The table lists energy above the bulk and band gap for 8 sheets that contain sulfur. All values were calculated with PBE+D3(BJ) in GPAW 26.7.0.

```
crystal	form	energy above the bulk (J/m²)	band gap (eV)
W4SeS7	single layer	0.550	1.863
WMoTeS3	single layer	0.579	1.584
WMo2S6	4 layers	0.572	0.890
Pt3SeS5	2 layers	0.629	0.643
Ti2SeS3	2 layers	0.530	0.220
Hf3TaSe5S3	single layer	0.454	0.000
ReMo2S6	single layer	0.571	0.000
NbMoSeS3	single layer	0.598	0.000
```

Consider the 3 crystals that contain tungsten. On average their band gap is 1.446 eV. The remaining crystals average 0.173 eV. Band gap does not tell us much about energy above the bulk here. There is no clear pattern.